Using PBEsol in VASP 6.6.1, we computed the degrees of spin polarisation near the Fermi level of 6 crystals of space group P-31m. The table summarizes what came out. The mean atomic mass is listed for reference only. It is taken from the formula and was not calculated.

```
crystal  degree of spin polarisation (%)  mean atomic mass (u)
CrP2O6                               100                  23.3
Mn2ZnO6                              100                  30.1
Fe2N                                  51                  41.9
Co7Ni2                                71                  58.9
Mn2Ir7                                 5                 161.7
Fe2Ir7                                 6                 161.9
```

The table shows an inverse tendency between mean atomic mass and degree of spin polarisation near the Fermi level. A higher mean atomic mass mostly comes with a lower degree of spin polarisation near the Fermi level. When Co7Ni2 and Fe2N are compared, the tendency is reversed: Co7Ni2 has the higher mean atomic mass, 58.9 u against 41.9 u, yet its degree of spin polarisation near the Fermi level is higher, 71 % against 51 %.